Below are the longitudinal speed of sound and shear modulus for 11 crystals of space group I-4m2 that contain tellurium. All values are my own calculations, done with PET-OMAD-S in UPET 0.3.1.

```
crystal,longitudinal speed of sound (km/s),shear modulus (GPa)
Be2HgTe2Se,3.8,27
In2CuAsTe2,3.6,20
Cd5Te2SeS2,3.6,15
Cd3Te2S,3.4,14
Mg5TeSe4,4.2,13
Hg5TeSe4,2.8,12
Hg3Te2S,2.8,12
MgCd2Te3,3.2,12
KLiZnTe2,2.9,11
CdHg2Te3,2.7,10
KLiCdTe2,2.6,8
```

On the whole, the longitudinal speed of sound is higher where the shear modulus is higher. One pair that does not fit is In2CuAsTe2 (shear modulus 20 GPa, longitudinal speed of sound 3.6 km/s) and Mg5TeSe4 (shear modulus 13 GPa, longitudinal speed of sound 4.2 km/s). The shear modulus of In2CuAsTe2 is higher, and still its longitudinal speed of sound is lower. I get the highest shear modulus for Be2HgTe2Se, at 27 GPa, and the lowest shear modulus for KLiCdTe2, at 8 GPa.